For this exercise we take 10 crystals that contain antimony and tabulate their minimum direct gaps, values that were calculated with HISS using the unnamed plane-wave code. The crystal structures used here had been relaxed beforehand with another method, r2SCAN. Unlike the other columns, the mean atomic mass needs no calculation of this kind, since it follows from the formula.

| crystal | mean atomic mass (u) | minimum direct gap (eV) |
|---|---|---|
| Ga4In3Sb7 (R3m) | 105 | 0.4 |
| In6Sb5P (Pmm2) | 111 | 0.5 |
| GaIn2SbAs2 (I-4m2) | 95 | 0.5 |
| Ga4BSb2As3 (R3m) | 76 | 0.7 |
| Al2GaInSb4 (P3m1) | 91 | 0.8 |
| GaSb (wurtzite) | 96 | 0.9 |
| AlIn2Sb3 (P3m1) | 104 | 1.1 |
| Al6SbAs3P2 (P3m1) | 48 | 1.5 |
| Al6Sb5P (Pmm2) | 67 | 1.6 |
| Al2In2SbP3 (Amm2) | 62 | 1.6 |

Broadly speaking, the crystals with a higher mean atomic mass are those with a smaller minimum direct gap, though the link is a tendency rather than a rule. AlIn2Sb3 and Ga4BSb2As3 go against this tendency. AlIn2Sb3 has the higher mean atomic mass (104 u against 76 u), yet its minimum direct gap is larger: 1.1 eV against 0.7 eV. Although the mean atomic mass of Ga4In3Sb7 (105 u) is close to that of AlIn2Sb3 (104 u), the two crystals differ clearly in minimum direct gap, with 0.4 eV and 1.1 eV. Averaging the minimum direct gap over the 5 crystals that contain aluminium gives 1.3 eV, compared with 0.6 eV for the rest.